## Crystals of space group I-4m2 that contain arsenic: estimated Vickers hardness, elastic constant C11 and lattice parameter a

Below are 8 crystals of space group I-4m2 that contain arsenic. We calculated their estimated Vickers hardness, elastic constant C11 and lattice parameter a with LDA, using SIESTA 5.4.2.

```
crystal	estimated Vickers hardness (GPa)	C11 (GPa)	a (Å)
In3AsN2	4.4	144	3.79
AlIn2As3	4.8	115	4.19
Al2InAs3	5.6	128	4.09
In3As2P	4.5	110	4.24
Ga3AsN2	9.3	219	3.45
Ga3As2P	7.3	151	3.94
Al3As2P	6.6	146	3.95
AlGa2As3	6.5	139	4.00
```

In3AsN2 has the lowest estimated Vickers hardness of all entries. Ga3AsN2 has the highest estimated Vickers hardness. Crystals with a higher elastic constant C11 tend to have a higher estimated Vickers hardness as well.

Not all crystals follow it. In3AsN2 has a higher elastic constant C11 than AlIn2As3, 144 GPa versus 115 GPa. Its estimated Vickers hardness, however, is lower: 4.4 GPa versus 4.8 GPa. Going down a group gives this series: Al3As2P 6.6 GPa, Ga3As2P 7.3 GPa, In3As2P 4.5 GPa. The estimated Vickers hardness shows no steady rise or fall.